For 13 crystals of space group P-3m1, the bulk modulus, shear modulus, elastic constant C11 and maximum zone-centre phonon frequency without LO shift given below were obtained from r2SCAN calculations performed in VASP 6.6.1.

```
crystal    bulk modulus (GPa)  shear modulus (GPa)  C11 (GPa)  max. phonon at Γ, no LO shift (cm⁻¹)
KTlI2                   14.10                  5.8         18                                 115.4
KTlBr2                  17.54                  6.8         22                                 128.7
KTlCl2                  20.58                  7.9         26                                 159.7
Mg3Bi2                  41.36                 17.0         71                                 241.0
K2PtC2                  43.30                 19.5         42                                1829.0
Sn3SeS2                 56.50                 31.8         97                                 224.5
CaCd2P2                 61.43                 37.4        123                                 256.5
CaMg2As2                55.09                 40.9        114                                 283.6
Y2O3                   152.71                 52.3        263                                 503.2
ScGaCu2O4              159.51                 53.6        229                                 756.1
CaMg2N2                112.07                 83.7        232                                 521.0
Sc2InN3                203.76                129.7        409                                 631.8
YSc2N3                 193.78                146.8        388                                 634.3
```

The data show a tendency for the maximum zone-centre phonon frequency without LO shift to be higher in crystals whose shear modulus is higher. Comparing Y2O3 with K2PtC2 gives a counterexample. The shear modulus of Y2O3 (52.3 GPa) exceeds that of K2PtC2 (19.5 GPa), while the maximum zone-centre phonon frequency without LO shift of Y2O3 (503.2 cm⁻¹) is lower than that of K2PtC2 (1829.0 cm⁻¹). Separating the 3 crystals that contain thallium from the others gives mean maximum zone-centre phonon frequency without LO shift values of 134.6 cm⁻¹ and 588.1 cm⁻¹, respectively. For KTlCl2 159.7 cm⁻¹, KTlBr2 128.7 cm⁻¹, KTlI2 115.4 cm⁻¹, which differ only in one element taken down a group, the maximum zone-centre phonon frequency without LO shift falls steadily. With 1829.0 cm⁻¹, K2PtC2 shows the highest maximum zone-centre phonon frequency without LO shift of the crystals listed, whereas KTlI2 shows the lowest maximum zone-centre phonon frequency without LO shift, 115.4 cm⁻¹.